The shear modulus, refractive index and bulk modulus of 16 crystals that contain oxygen are shown below. They were computed with VASP at the PBEsol level.

```
crystal            structure  shear modulus (GPa)  long-wavelength refractive index  bulk modulus (GPa)
RbKTc2O8                 I-4                   10                              1.67                  21
BeTeO4                   I-4                   17                              1.78                  22
ZnSiO3                   R-3                   69                              1.95                 206
LiIO3                   P6_3                   28                              2.02                  39
MgZn3Ge2O8              R-3m                   76                              2.07                 183
YTaGe2O8               I-4m2                   84                              2.13                 199
AlInO3                  R-3c                   76                              2.13                 197
ZrSiO4                I4_1/a                  110                              2.14                 244
Li7VO6                    R3                   52                              2.15                 100
Ba2ZrSnO6              Fm-3m                   96                              2.16                 158
LuGaO3      cubic perovskite                  104                              2.24                 204
Sc2O3                  P-3m1                   41                              2.28                 182
Mg3ZnS2O2               Cmmm                   63                              2.28                  97
TaNbGa2O8                 P2                   84                              2.30                 208
BaHf2PbO6               Pmm2                   85                              2.31                 161
BaSrTi2O6              Fm-3m                  117                              2.56                 182
```

Of the crystals in the table, ZrSiO4 has the highest bulk modulus, at 244 GPa. RbKTc2O8 has the lowest, at 21 GPa. The bulk modulus and the shear modulus tend to rise together. A higher bulk modulus usually goes with a higher shear modulus. ZnSiO3 goes against this tendency when set beside Ba2ZrSnO6. Its bulk modulus is higher (206 GPa against 158 GPa). Its shear modulus is lower (69 GPa against 96 GPa). The bulk modulus of TaNbGa2O8, 208 GPa, is higher than the 182 GPa of BaSrTi2O6. Even so, the shear modulus of TaNbGa2O8 is lower, at 84 GPa compared with 117 GPa for BaSrTi2O6. This is also an exception.